VASP 6.6.1 was used with PBE to calculate the change in volume per atom, distance to the site's neighbours and maximum gap near the Fermi level of the 15 point defects in crystals that contain gallium tabulated below.

```
crystal,crystal structure,defect,change in volume (%),mean distance to neighbours (Å),max. gap near the Fermi level (eV)
AlGaIn2N4,Pm,"Si-doped, cell of 32 atoms",-0.71,1.79,0.872
Al5GaAs6,Cm,"S-doped, cell of 36 atoms",0.14,2.49,1.203
Al4GaN5,R3m,5% O,0.23,1.98,2.585
Al2GaN3,P6_3mc,4.17% C,0.53,1.97,2.466
Sc2GaN3,P-3m1,"Zr-doped, cell of 24 atoms",0.54,2.24,0.700
GaAlP2,Cm,"Ge-doped, cell of 24 atoms",0.59,2.44,0.925
Al3Ga2SbAs4,R3m,"Cd-doped, cell of 30 atoms",1.04,2.64,0.290
Ga8AsP7,F-43m,14.3% Si,1.06,2.40,0.986
GaP,I-4m2,"6.25% Sn, +2.4% biaxial strain in the (001) plane",1.12,2.57,1.082
Al2GaIn2N5,R3m,"O-doped, cell of 30 atoms",1.15,2.14,0.290
ZnGa2Se4,I-4,"In-doped, +3% biaxial strain in the (001) plane, cell of 35 atoms",1.30,2.73,1.100
Al2GaAs2P,Pm,"Ge-doped, cell of 24 atoms",1.47,2.47,0.885
AlGaO3,Cm,16.7% Ge,2.40,1.90,2.218
ScAl2Ga3N6,P3m1,16.7% Sn,2.87,2.15,1.857
AlGa2N3,P3m1,16.7% Sn,3.18,2.16,1.685
```

No consistent link between change in volume per atom and distance to the site's neighbours is apparent in these data. The values of change in volume per atom span from -0.71 % (Si-doped AlGaIn2N4) up to 3.18 % (AlGa2N3 with 16.7% Sn).